Computed band gap and maximum zone-centre phonon frequency without LO shift of crystals of space group R3m that contain nitrogen

Below are 17 crystals of space group R3m that contain nitrogen. Their band gap and maximum zone-centre phonon frequency without LO shift come from r2SCAN calculations carried out in the unnamed code.

```
crystal     band gap (eV)  max. phonon at Γ, no LO shift (cm⁻¹)
Ga8As4P3N            0.00                                 432.6
GaInSbN              0.00                                 552.0
AlGaPN               0.00                                 559.6
InN                  0.00                                 588.7
TaMoN                0.00                                 622.2
ZnSnN2               0.00                                 642.4
Sc3GaInN5            1.50                                 664.2
Sc2AlIn2N5           2.18                                 678.8
YSc2AlN4             0.59                                 687.6
Sc3AlInN5            1.29                                 700.9
GaN                  2.24                                 723.5
Al2Ga3N5             2.93                                 831.4
GaAl3N4              3.55                                 842.3
AlN                  4.47                                 872.9
MgSiN2               2.14                                1066.1
AuCSN                1.37                                2190.6
CuCSN                2.38                                2200.5
```

Replacing one element by the next one down its group lowers the band gap each time: AlN 4.47 eV, GaN 2.24 eV, InN 0.00 eV. The band gap and the maximum zone-centre phonon frequency without LO shift tend to rise together: a larger band gap usually means a higher maximum zone-centre phonon frequency without LO shift. For GaN and AuCSN, the band gap is 2.24 eV and 1.37 eV, and the maximum zone-centre phonon frequency without LO shift is 723.5 cm⁻¹ and 2190.6 cm⁻¹. Here the crystal with the larger band gap has the lower maximum zone-centre phonon frequency without LO shift, against the tendency.